For 17 crystals of two elements, the mean nearest-neighbour distance and transverse speed of sound are given in the following table. The values were obtained from calculations with r2SCAN+rVV10 in VASP. No calculation is needed for the mean atomic mass, since it follows from the formula of each crystal.

| crystal | structure | mean atomic mass (u) | mean nearest-neighbour distance (Å) | transverse speed of sound (km/s) |
|---|---|---|---|---|
| HgS | zinc blende | 116.33 | 2.559 | 1.332 |
| RuP2 | Pnnm | 54.34 | 2.269 | 4.985 |
| SiGe7 | P-43m | 67.06 | 2.426 | 3.396 |
| Nb3Pt | Pm-3n | 118.45 | 2.668 | 2.831 |
| YSb | rock salt | 105.33 | 3.096 | 2.628 |
| ScS | NiAs type | 38.51 | 2.621 | 4.450 |
| SnS2 | I-42d | 60.94 | 2.410 | 1.733 |
| WS2 | Pa-3 | 82.65 | 2.416 | 2.830 |
| PbTe | rock salt | 167.40 | 3.246 | 1.847 |
| RbAu | CsCl type | 141.22 | 3.499 | 1.194 |
| CrSi2 | I4/mmm | 36.06 | 2.444 | 6.112 |
| Si5C3 | P-43m | 22.06 | 1.987 | 6.736 |
| Al3Ir | Cu3Au type | 68.29 | 2.714 | 3.079 |
| PdBi2 | I4/mmm | 174.79 | 2.965 | 1.184 |
| BP | wurtzite | 20.89 | 1.955 | 7.671 |
| SnSe | rock salt | 98.84 | 2.988 | 2.311 |
| PbF2 | fluorite | 81.73 | 2.552 | 1.755 |

The highest transverse speed of sound in the table is found for BP (7.671 km/s), and the lowest transverse speed of sound for PdBi2 (1.184 km/s). A higher mean atomic mass mostly goes with a lower transverse speed of sound in this table, but not in every case. The trend does not hold everywhere. Compared with SnS2, Nb3Pt has a higher mean atomic mass (118.45 u against 60.94 u), but its transverse speed of sound is higher (2.831 km/s against 1.733 km/s). The 3 crystals that contain silicon have a mean transverse speed of sound of 5.415 km/s. For the others, a mean of 2.845 km/s is found.